**Change in volume per atom and maximum gap near the Fermi level across aluminium-doped crystals**

For 12 aluminium-doped crystals, the table gives the change in volume per atom and maximum gap near the Fermi level as calculated with PBEsol in VASP 6.6.1.

```
crystal     crystal structure                      defect  change in volume (%)  max. gap near the Fermi level (eV)
SnO2                 P4_2/mnm  Al-doped, cell of 24 atoms                  -2.8                                1.31
In2CdO4                spinel  Al-doped, cell of 28 atoms                  -2.4                                0.89
Mg2SiO4                  Imma  Al-doped, cell of 28 atoms                  -1.5                                2.89
Zn2CdS3                  P3m1  Al-doped, cell of 24 atoms                  -0.5                                1.65
ZrTiPb2O6                P4mm  Al-doped, cell of 30 atoms                  -0.3                                2.35
ZnCd5Se6                   R3  Al-doped, cell of 24 atoms                  -0.2                                0.49
Mg2Zn3O5                 Imm2  Al-doped, cell of 30 atoms                   0.0                                1.54
Hf2NiPtGe2                R3m  Al-doped, cell of 24 atoms                   0.4                                0.69
Mg3ZnO4                 Pm-3m  Al-doped, cell of 32 atoms                   0.8                                1.99
ZnCu2GeSe4                I-4  Al-doped, cell of 32 atoms                   1.0                                0.21
SiGeO4                 C222_1  Al-doped, cell of 24 atoms                   3.6                                4.31
TiSiO4                     P2  Al-doped, cell of 36 atoms                   3.7                                3.80
```

Across the table, the change in volume per atom does not follow the maximum gap near the Fermi level in any clear way. For the 3 crystals that contain silicon, we find a mean change in volume per atom of 1.9 %. The remaining crystals average -0.4 %. With 3.7 %, Al-doped TiSiO4 tops the table in change in volume per atom, and Al-doped SnO2 comes last with -2.8 %.